### Comparing crystals of space group P-4m2 by lattice parameter a and maximum atomic spin moment

None of the numbers below were measured. The lattice parameter a and maximum atomic spin moment of these 13 crystals of space group P-4m2 were calculated with PBE in SIESTA.

| crystal | a (Å) | max. spin moment of an atom (μB) |
|---|---|---|
| RbMnCuN2 | 3.6194 | 3.037 |
| TiTaO4 | 3.4930 | 0.714 |
| Fe2Co3Ni3 | 3.5603 | 2.811 |
| Mn3IrC | 3.8549 | 2.357 |
| Co3Ni3Cu2 | 3.5461 | 1.763 |
| MnHgS2 | 4.1454 | 4.471 |
| Mn3IrP | 3.9443 | 3.080 |
| Y4MnFe3Si4 | 3.9918 | 2.592 |
| TiAl2GaSb4 | 4.4133 | 0.990 |
| CdCoO2 | 3.4499 | 2.590 |
| HfMoS4 | 4.3027 | 1.701 |
| Fe2Co3Pd3 | 3.7599 | 3.147 |
| Mn3SnO | 4.0857 | 3.807 |

Whatever the lattice parameter a, the maximum atomic spin moment seems to go its own way in this table.